The minimum optical phonon frequency, volume per atom and minimum direct gap shown for the following 8 crystals that contain silicon were obtained by calculation, with GFN1-xTB as the method and tblite 0.8.0 as the code.

| crystal | structure | min. optical phonon at Γ (cm⁻¹) | volume per atom (Å³) | minimum direct gap (eV) |
|---|---|---|---|---|
| Si5Ge3 | Cmm2 | 73 | 22.816 | 0.24 |
| HfSi5Ge2C4 | Pmm2 | 56 | 15.090 | 0.24 |
| Si4SnC7 | P-6 | −133 | 13.327 | 0.71 |
| Si5Ge2PbC4 | Pmm2 | 67 | 15.303 | 0.72 |
| Si5PbN8 | R-3m | 137 | 9.752 | 1.90 |
| Si4GePbN8 | R3m | 129 | 9.993 | 2.06 |
| Si5PbN8 | F-43m | 163 | 9.915 | 2.84 |
| Si2CN4 | P2_1/m | 170 | 9.354 | 3.80 |

The 4 crystals that contain nitrogen have a mean minimum direct gap of 2.65 eV, while the others have a mean of 0.48 eV. As a rule, the volume per atom is smaller where the minimum direct gap is larger, though the trend is not strict. Compare Si5Ge2PbC4 with HfSi5Ge2C4: the minimum direct gap is 0.72 eV for Si5Ge2PbC4 and 0.24 eV for HfSi5Ge2C4, so Si5Ge2PbC4 has the larger minimum direct gap. Its volume per atom, however, is larger, 15.303 Å³ against 15.090 Å³. A negative entry among these phonon frequencies marks an imaginary frequency. Where one appears, the structure is not stable in the form shown.